Each row is one of 8 point defects in crystals that contain iron, and the columns give its maximum atomic spin moment and outward shift of the neighbours as calculated with PBEsol using GPAW 26.7.0.

| crystal | crystal structure | defect | max. spin moment of an atom (μB) | mean outward shift of neighbours (Å) |
|---|---|---|---|---|
| MnFe | CsCl type | Fe vacancy, cell of 31 atoms | 1.6 | -0.075 |
| YHfFe4 | F-43m | Y vacancy, cell of 23 atoms | 1.9 | -0.082 |
| FeAsCl | Pmn2_1 | As vacancy, cell of 23 atoms | 1.9 | 0.193 |
| CrFeB4 | P-6m2 | B vacancy (site 1 of 2), cell of 23 atoms | 0.5 | 0.015 |
| Hf6Ga2Fe | P-62m | Fe-on-Hf antisite (13-fold site), cell of 27 atoms | 2.3 | -0.041 |
| YAl8Fe4 | I4/mmm | Al vacancy (14-fold site), cell of 25 atoms | 1.5 | -0.010 |
| Fe2B | I4/mcm | Fe-on-B antisite, cell of 24 atoms | 1.7 | 0.067 |
| VFeSb | half-Heusler | Fe vacancy, cell of 23 atoms | 0.8 | -0.040 |

Compare the outward shift of the neighbours and maximum atomic spin moment columns: no clear pattern links them.